**Effective electron mass, band gap and effective hole mass of crystals that contain gallium**

This table gives effective electron mass, band gap and effective hole mass for 11 crystals that contain gallium. The values are not measured. They were calculated with r2SCAN, using GPAW. The crystal structures were relaxed beforehand with a different method, PBE+D3(BJ). The column with the mean atomic mass was not calculated. It is obtained from the formula of each crystal.

```
crystal	structure	electron mass (mₑ)	band gap (eV)	hole mass (mₑ)	mean atomic mass (u)
Ga4SeS3	P3m1	0.536	1.71	0.394	56.8
Ga3InS4	P3m1	0.548	1.68	0.415	56.5
Ga2SeS	P6_3mc	0.444	1.57	0.362	62.6
LiGaBr4	Cmmm	0.306	1.51	1.098	66.0
GaInS2	P-6m2	0.187	1.45	0.406	62.2
GaInS2	P6_3mc	0.188	1.41	0.359	62.2
Ga3InSe4	P3m1	0.126	1.07	0.256	80.0
Ga2In2Se3S	P3m1	0.132	1.01	0.261	79.8
Ga4In4Se7S	P3m1	0.122	0.89	0.241	82.7
GaInSe2	Cm	0.117	0.81	0.213	85.6
Al3Ga5Te8	P3m1	0.322	0.59	0.266	90.6
```

The largest band gap in the table belongs to Ga4SeS3 (1.71 eV), and the smallest to Al3Ga5Te8 (0.59 eV). As a rule of thumb for this table, the larger the band gap, the lower the mean atomic mass. Not every pair of crystals follows it. Compare LiGaBr4 and GaInS2 (P6_3mc). LiGaBr4 has the larger band gap, 1.51 eV against 1.41 eV. Its mean atomic mass, however, is higher: 66.0 u against 62.2 u. Split the table in two groups. The 7 crystals that contain sulfur have a mean band gap of 1.39 eV, and all others have a mean of 0.99 eV.